Screening of crystals that contain fluorine: formation energy, maximum atomic spin moment and band gap on the k-point mesh

Calculations with PBE+U in VASP provided the formation energy, maximum atomic spin moment and band gap on the k-point mesh of 15 crystals that contain fluorine, which are presented in the following table. Zero stands for any gap under 0.1 eV.

| crystal | structure | formation energy (eV/atom) | max. spin moment of an atom (μB) | gap on the k-point mesh (eV) |
|---|---|---|---|---|
| KCrOF3 | Pbam | −2.648 | 2.17 | 1.09 |
| LiZnCoF6 | P4_2nm | −2.578 | 3.27 | 1.82 |
| Cs3CoF6 | I4/mmm | −2.744 | 3.27 | 2.09 |
| Rb2KFe2F7 | I4/mmm | −2.832 | 3.77 | 3.42 |
| Rb2KFeF5 | P4/mbm | −2.762 | 3.77 | 3.73 |
| Cs4Fe3HgF12 | R-3m | −2.627 | 4.37 | 0.00 |
| RbMgMnF6 | Imma | −3.246 | 3.81 | 1.98 |
| Li3VF6 | P2_1/c | −3.206 | 1.90 | 2.57 |
| Na6V2PtF18 | P1 | −2.890 | 0.98 | 2.09 |
| Co2Hg2OF6 | I4_1/amd | −1.904 | 2.79 | 0.00 |
| K4NiCuF8 | P4/mmm | −2.657 | 1.85 | 0.00 |
| Zr2MnAu2F14 | C2/m | −2.995 | 4.68 | 0.59 |
| CsVMnF6 | Imma | −3.170 | 4.67 | 2.35 |
| NaFeCuF6 | P321 | −2.465 | 4.41 | 0.18 |
| K4NiCu3F12 | Im-3m | −2.441 | 1.80 | 0.00 |

Of all entries, Co2Hg2OF6 has the highest formation energy and RbMgMnF6 the lowest formation energy, at −1.904 eV/atom and −3.246 eV/atom respectively. In the majority of cases, the crystals of higher formation energy are those of smaller band gap on the k-point mesh. An exception is Rb2KFeF5. Its formation energy (−2.762 eV/atom) is higher than that of RbMgMnF6 (−3.246 eV/atom), yet its band gap on the k-point mesh, 3.73 eV, is larger than the 1.98 eV of RbMgMnF6. Cs3CoF6 and Zr2MnAu2F14 likewise do not follow the tendency. Cs3CoF6 shows the higher formation energy, −2.744 eV/atom compared with −2.995 eV/atom for Zr2MnAu2F14, but its band gap on the k-point mesh, 2.09 eV, is larger than the 0.59 eV of Zr2MnAu2F14. Averaged over the 3 crystals that contain manganese, the formation energy is −3.137 eV/atom. The remaining crystals average −2.646 eV/atom. For LiZnCoF6 the formation energy is −2.578 eV/atom, for Cs4Fe3HgF12 it is −2.627 eV/atom, practically the same. Their band gap on the k-point mesh, however, is 1.82 eV and 0.00 eV respectively.